**Computed density and mean nearest-neighbour distance for selected crystals of space group Imm2**

We calculated the density and mean nearest-neighbour distance for 9 crystals of space group Imm2 with PET-OMat-S in UPET 0.3.1. The results are given in the table.

| crystal | density (g/cm³) | mean nearest-neighbour distance (Å) |
|---|---|---|
| Zr2Pb4Sb2O13 | 7.72 | 2.10 |
| Nb2CN | 7.69 | 2.25 |
| AlIn4AsN4 | 6.06 | 2.17 |
| In5BiSb4 | 5.66 | 2.88 |
| CrW2TeO12 | 5.51 | 1.85 |
| MgZn4Te4Se | 4.97 | 2.65 |
| MgCd2Sn2S5 | 4.89 | 2.74 |
| Ga3P2N | 4.53 | 2.12 |
| Sc2GaBN4 | 4.46 | 1.82 |

Comparing the columns for density and mean nearest-neighbour distance revealed no clear tendency in either direction. Of all entries, In5BiSb4 had the largest mean nearest-neighbour distance (2.88 Å) and Sc2GaBN4 the smallest mean nearest-neighbour distance (1.82 Å).